We consider 17 point defects in crystals that contain sulfur. For each of them, change in volume per atom and distance to the site's neighbours were calculated with r2SCAN+rVV10, using VASP.

```
crystal,crystal structure,defect,change in volume (%),mean distance to neighbours (Å)
TaWSe2S2,P3m1,25% P,-3.332,2.30
HfSeS,Cm,11.1% N,-2.059,2.04
PtS2,CdI2 type,2.78% Sb,-1.200,2.62
MoTeS,P-6m2,"P-doped, cell of 24 atoms",-1.040,2.45
HfTiS4,P-3m1,"As-doped, cell of 24 atoms",-0.486,2.57
ZrS2,CdI2 type,"Na-doped, cell of 27 atoms",-0.415,2.73
WSnSe2S2,P3m1,"Mo-doped, cell of 24 atoms",0.015,2.53
HfSnS4,P3m1,25% P,0.106,2.69
PdS,NiAs type,"As-doped, +2% biaxial strain in the (0001) plane, cell of 36 atoms",0.252,2.54
HgPbS2,R3m,25% As,0.711,2.66
Pt3Se5S,R3,20% Bi,0.843,2.73
Cd3TeSeS,P3m1,"Bi-doped, −1.5% biaxial strain in the (0001) plane, cell of 24 atoms",1.049,2.82
HfPtSn2S8,P3m1,"Br-doped, cell of 36 atoms",1.222,2.85
GeSb2Te2S2,R3m,"Sn-doped, cell of 28 atoms",1.952,3.00
W2SeS3,P3m1,25% Ta,1.990,2.50
NbW2SnS8,P-6m2,"Te-doped, cell of 36 atoms",2.163,2.79
SnS2,P6_3mc,25% As,2.713,2.79
```

Of all the crystals, Sn-doped GeSb2Te2S2 has the largest distance to the site's neighbours, with 3.00 Å. At the other end stands HfSeS with 11.1% N, with 2.04 Å. There is a general trend between the distance to the site's neighbours and the change in volume per atom. It is not strict, but a larger distance to the site's neighbours mostly means a larger change in volume per atom. Na-doped ZrS2 and W2SeS3 with 25% Ta run against this tendency. Although Na-doped ZrS2 has the larger distance to the site's neighbours (2.73 Å, compared with 2.50 Å for W2SeS3 with 25% Ta), its change in volume per atom of -0.415 % is smaller than the 1.990 % of W2SeS3 with 25% Ta. The mean distance to the site's neighbours depends on the group. It is 2.49 Å for the 6 crystals that contain selenium. It is 2.70 Å for those that do not.